# Computed volume per atom and density for a set of crystals that contain nickel

For 10 crystals that contain nickel, the volume per atom and density were calculated with PBEsol, using VASP 6.6.1. The results are given in the table below. No calculation was needed for the mean atomic mass, since it follows from the formula.

```
crystal,volume per atom (Å³),mean atomic mass (u),density (g/cm³)
TiCoNi2Ge4 (Pm),14.0,64.34,7.6
Fe3CoNi4Pt4 (Pmm2),12.4,103.46,13.9
Fe2Ni9Pt (Cmmm),11.0,69.58,10.5
YNiIr (Imma),16.1,113.27,11.7
SrNiO2 (Pnma),12.3,44.58,6.0
Ti4NiRh5 (P4/mmm),14.0,76.47,9.1
Sc5NiN6 (P-3m1),10.6,30.63,4.8
CoNiRuSi6 (P3m1),13.4,43.02,5.3
HfNiPb (half-Heusler),19.1,148.13,12.9
HfNi2PdGe2 (P4mm),14.4,91.26,10.5
```

At the upper end of the density values is Fe3CoNi4Pt4, with 13.9 g/cm³. At the lower end is Sc5NiN6, with 4.8 g/cm³. In most cases, a higher density goes together with a higher mean atomic mass. Compare Fe3CoNi4Pt4 and YNiIr: the density is higher for Fe3CoNi4Pt4 (13.9 g/cm³ as opposed to 11.7 g/cm³), yet the mean atomic mass of Fe3CoNi4Pt4 is lower, at 103.46 u against 113.27 u. The volume per atom explains the result. At 16.1 Å³, the atoms of YNiIr take up more room than those of Fe3CoNi4Pt4, at 12.4 Å³. Since density is mean atomic mass divided by volume per atom, this makes YNiIr the less dense crystal despite its heavier atoms.